Point defects in crystals that contain sulfur: density of states near the Fermi level and distance to the site's neighbours

The following table gives calculated values for the density of states near the Fermi level and distance to the site's neighbours of 10 point defects in crystals that contain sulfur. All values come from GFN1-xTB calculations performed in tblite.

```
crystal	crystal structure	defect	DOS within 0.4 eV of the Fermi level (states/eV per atom)	mean distance to neighbours (Å)
NbMo3S8	P-6m2	12.5% P	0.547	2.55
TaMo3Se2S6	Pm	Cl-doped, cell of 24 atoms	0.200	2.60
NbWS4	–	Sc-doped, sheet, cell of 36 atoms	0.507	2.49
Nb3S4	P6_3/m	Sb-doped, cell of 28 atoms	0.797	2.74
NbMoS4	P-6m2	As-doped, cell of 24 atoms	0.615	2.62
TiS2	–	8.33% Al, sheet	0.473	2.35
PtSeS	–	8.33% Bi, sheet	0.175	2.68
NbW2MoS8	P-6m2	As-doped, cell of 36 atoms	0.352	2.55
NbMo3Se4S4	P3m1	As-doped, cell of 36 atoms	0.431	2.61
NbSeS	–	8.33% Ta, sheet	0.933	2.53
```

No clear relation between the distance to the site's neighbours and the density of states near the Fermi level appears in this table. The distance to the site's neighbours ranges from 2.35 Å for TiS2 with 8.33% Al to 2.74 Å for Sb-doped Nb3S4.